The table below lists the density of states near the Fermi level, maximum zone-centre phonon frequency without LO shift, density and lattice parameter a of 11 crystals of the NiAs type, as calculated with PBE in CP2K 2026.2.

| crystal | DOS within 0.2 eV of the Fermi level (states/eV per atom) | max. phonon at Γ, no LO shift (cm⁻¹) | density (g/cm³) | a (Å) |
|---|---|---|---|---|
| LiAu | 0.254 | 333.41 | 8.886 | 4.024 |
| CdAu | 0.262 | 164.96 | 11.135 | 4.409 |
| ZnPt | 0.271 | 194.37 | 12.420 | 3.820 |
| PtSn | 0.396 | 176.94 | 12.266 | 4.216 |
| PtSb | 0.480 | 173.16 | 12.071 | 4.259 |
| PdSb | 0.485 | 183.01 | 8.741 | 4.184 |
| PtPb | 0.518 | 154.10 | 14.216 | 4.415 |
| NbP | 0.657 | 382.42 | 6.301 | 3.448 |
| NiS | 0.670 | 274.07 | 5.618 | 3.449 |
| FePd | 0.879 | 228.50 | 9.581 | 2.730 |
| CoTe | 0.933 | 201.13 | 8.560 | 3.949 |

On the whole, maximum zone-centre phonon frequency without LO shift and density move in opposite directions across the table, although individual crystals depart from this. One departure from the trend concerns ZnPt and CdAu. With a maximum zone-centre phonon frequency without LO shift of 194.37 cm⁻¹, ZnPt lies above CdAu at 164.96 cm⁻¹, but its density, 12.420 g/cm³, is higher than that of CdAu, 11.135 g/cm³.

Another exception concerns LiAu and CoTe. With a maximum zone-centre phonon frequency without LO shift of 333.41 cm⁻¹, LiAu exceeds CoTe (201.13 cm⁻¹) in this respect, but its density (8.886 g/cm³) is higher than that of CoTe (8.560 g/cm³). The 4 crystals that contain platinum have a mean density of 12.743 g/cm³, compared with 8.403 g/cm³ for the others. Of the crystals in the table, PtPb has the highest density, at 14.216 g/cm³, and NiS the lowest, at 5.618 g/cm³.